The shear modulus, bulk modulus, transverse speed of sound and density of 15 crystals of space group Pm-3 were calculated with PBEsol in VASP 6.6.1 and are gathered in the table that follows.

```
crystal  shear modulus (GPa)  bulk modulus (GPa)  transverse speed of sound (km/s)  density (g/cm³)
IrW7                     152                 331                             2.788           19.622
IrMo7                    127                 292                             3.294           11.707
AlPtMo6                  130                 268                             3.430           10.978
Mo6SiGe                  134                 263                             3.730            9.612
Ta7Ir                     94                 235                             2.323           17.462
V6CoRh                   114                 233                             3.860            7.676
Cr6InSi                  117                 214                             3.893            7.692
Nb6CoRh                   90                 214                             3.135            9.204
Cr6CdGe                  104                 210                             3.534            8.311
Ta6SiGe                   73                 209                             2.212           14.881
Nb6AlIr                   96                 206                             3.158            9.614
Nb6IrSn                   85                 205                             2.866           10.393
Nb6SnSb                   68                 183                             2.728            9.177
Nb6SiPb                   76                 183                             2.842            9.430
Nb6BiSb                   82                 182                             2.856           10.072
```

Of the crystals in the table, IrW7 has the highest bulk modulus, at 331 GPa, and Nb6BiSb has the lowest, at 182 GPa. There is a broad tendency for the shear modulus to follow the bulk modulus, so that a higher bulk modulus mostly comes with a higher shear modulus. Not every pair follows it, however. For Ta7Ir the bulk modulus is 235 GPa and for Cr6InSi it is 214 GPa, so Ta7Ir has the higher bulk modulus, but its shear modulus of 94 GPa is lower than the 117 GPa found for Cr6InSi. Separating out the 3 crystals that contain molybdenum gives a mean bulk modulus of 274 GPa for that group and 217 GPa for the remainder.